We use the unnamed code with PBE+D3(BJ) to calculate the energy above the bulk, layer spacing, band gap and mean nearest-neighbour distance of 9 sheets that contain sulfur. The table shows the results.

| crystal | form | energy above the bulk (J/m²) | layer spacing (Å) | band gap (eV) | mean nearest-neighbour distance (Å) |
|---|---|---|---|---|---|
| Al2SeS | 2 layers | 0.269 | 8.172 | 1.6 | 2.38 |
| Zr3SnS8 | 3 layers | 0.406 | 5.748 | 0.0 | 2.57 |
| TiSnS4 | 2 layers | 0.425 | 5.663 | 0.0 | 2.46 |
| NbSnS4 | 3 layers | 0.431 | 5.624 | 0.0 | 2.48 |
| TiVSnS6 | 2 layers | 0.489 | 5.565 | 0.0 | 2.40 |
| Re2WMo2S10 | 2 layers | 0.548 | 6.016 | 0.2 | 2.38 |
| MoSeS | 5 layers | 0.559 | 6.250 | 0.8 | 2.44 |
| W4MoS10 | 2 layers | 0.568 | 6.054 | 1.3 | 2.41 |
| WS2 | 5 layers | 0.583 | 6.052 | 0.9 | 2.41 |

Al2SeS has the largest layer spacing in the table (8.172 Å), and TiVSnS6 has the smallest layer spacing (5.565 Å). Crystals with a larger layer spacing tend to have a larger band gap as well. The trend breaks for MoSeS and W4MoS10. Although the layer spacing of MoSeS is larger (6.250 Å, compared with 6.054 Å for W4MoS10), the band gap of MoSeS is smaller (0.8 eV, compared with 1.3 eV). Taking the 4 crystals that contain tin as one group, we obtain a mean layer spacing of 5.650 Å. The other crystals give 6.509 Å.